### Computed heat capacities at 300 K of selected crystals of space group R3m

Listed here are 17 crystals of space group R3m with their heat capacities at 300 K. The values were calculated with PET-OMAD-S, using UPET. Unlike the other columns, the mean atomic mass comes from the formula rather than from the calculations.

```
crystal   isobaric heat capacity at 300 K (J/(K·mol of atoms))  mean atomic mass (u)
CdPbTeSe                                                 26.97                   132
GePbTeSe                                                 25.55                   122
GeTe                                                     24.61                   100
Cd2TeSe                                                  24.30                   108
ZnCdTeSe                                                 24.19                    96
ZnHgSe2                                                  24.07                   106
GaTlAsP                                                  23.29                    95
MgZnSeS                                                  22.94                    50
GaAlAs2                                                  22.84                    62
AlGa3P4                                                  21.70                    45
GaBAs2                                                   21.26                    58
Si3Ge                                                    20.92                    39
Si7Sn                                                    20.85                    39
Al2PN                                                    19.05                    25
AlBP2                                                    18.73                    25
GaAlN2                                                   16.70                    31
AlN                                                      15.41                    20
```

Of the crystals listed, CdPbTeSe has the highest heat capacity at 300 K, at 26.97 J/(K·mol of atoms), and AlN the lowest, at 15.41 J/(K·mol of atoms). A higher heat capacity at 300 K generally goes with a higher mean atomic mass in this table, with some exceptions.

Compared with GaAlN2, Al2PN has the higher heat capacity at 300 K (19.05 J/(K·mol of atoms) against 16.70 J/(K·mol of atoms)) and yet the lower mean atomic mass (25 u against 31 u). GaTlAsP and MgZnSeS have almost the same heat capacity at 300 K (23.29 J/(K·mol of atoms) and 22.94 J/(K·mol of atoms)), but their mean atomic masses differ clearly: 95 u against 50 u.